Crystals of two elements: band gaps

Below are 10 crystals of two elements. The columns give their band gaps. These values come from HSE06 calculations in VASP. Before these calculations, the structures had been relaxed with LDA. The column for mean atomic mass needs no calculation. It follows directly from the formula.

| crystal | band gap (eV) | mean atomic mass (u) |
|---|---|---|
| HfC (P6_3mc) | 0.0 | 95 |
| WSe3 (ReO3 type) | 0.0 | 105 |
| Sn3As4 (P-43m) | 1.0 | 94 |
| SiGe3 (R3m) | 1.0 | 61 |
| SiGe (zinc blende) | 1.1 | 50 |
| GaAs (zinc blende) | 1.6 | 72 |
| FeS2 (Pa-3) | 1.7 | 40 |
| AlSb (wurtzite) | 1.7 | 74 |
| GeS2 (P3_221) | 2.7 | 46 |
| TiO2 (P4_2/mnm) | 3.4 | 27 |

Crystals with a higher mean atomic mass mostly have a smaller band gap. This is a tendency, not a strict rule. AlSb and SiGe go against this tendency. AlSb has the higher mean atomic mass, 74 u against 50 u. Yet its band gap is larger, 1.7 eV against 1.1 eV.